### Net spin moment per atom and band gap in crystals that contain iron, calculated values

For 11 crystals that contain iron, the table gives the net spin moment per atom and band gap as calculated with PBE+U using VASP 6.6.1. The geometries used here had been relaxed with PBEsol. Unlike the other columns, the mean atomic mass follows directly from the formula.

```
crystal             mean atomic mass (u)  net moment per atom (μB)  band gap (eV)
FeCu2SiTe4 (Fmm2)                  90.18                     0.000           0.35
BiFeO3 (C2/m)                      62.56                     1.000           0.63
AlFeBi2O6 (R3)                     59.68                     0.500           2.15
Ba2NbFeO6 (Fm-3m)                  51.94                     0.499           1.55
GdAl8Fe4 (I4/mmm)                  45.88                     0.954           0.00
La2AlFeO6 (C2/m)                   45.66                     0.498           2.76
La2AlFeO6 (P4/mmm)                 45.66                     0.500           0.76
FeSbO3 (R3c)                       45.12                     0.000           2.06
FeNi3Ag2O8 (R-3m)                  41.12                     0.428           0.00
InFe3O6 (R3)                       37.83                     0.500           2.05
AlFe3O6 (R3)                       29.05                     0.500           2.07
```

Across these crystals, the mean atomic mass gives no clear guide to the band gap. With almost equal mean atomic mass, 45.88 u for GdAl8Fe4 and 45.12 u for FeSbO3, the two differ clearly in band gap: 0.00 eV against 2.06 eV.